This table presents the elastic constant C11 and shear modulus of 13 crystals that contain tellurium. The values were computed with PBEsol using GPAW 26.7.0.

| crystal | C11 (GPa) | shear modulus (GPa) |
|---|---|---|
| Ba2ZnTeO6 (Fm-3m) | 179 | 62.0 |
| GaTe (rock salt) | 111 | 23.4 |
| Zn2TeS (R3m) | 103 | 27.8 |
| BaTeO4 (I4_1/a) | 100 | 25.0 |
| Zn4Te2SeS (P3m1) | 95 | 26.1 |
| Zn2TeSe (P3m1) | 92 | 25.4 |
| CdPb2Te2S (P-3m1) | 84 | 21.4 |
| In3AuSb2Te2 (P-4m2) | 75 | 17.6 |
| ZnHg2Te2S (P3m1) | 74 | 16.4 |
| Cd4TeSeS2 (P3m1) | 74 | 15.0 |
| Cd2Hg2Te3Se (P3m1) | 62 | 13.5 |
| Pb3Te2Se (P-6m2) | 62 | 20.6 |
| MgCdTe2 (I-42d) | 49 | 12.8 |

The shear modulus is highest for Ba2ZnTeO6, with 62.0 GPa, and lowest for MgCdTe2, with 12.8 GPa. As a rule, those crystals whose shear modulus is higher also have an elastic constant C11 that is higher. Not every crystal fits. Zn4Te2SeS has a higher shear modulus than GaTe (26.1 GPa against 23.4 GPa), but a lower elastic constant C11 (95 GPa against 111 GPa).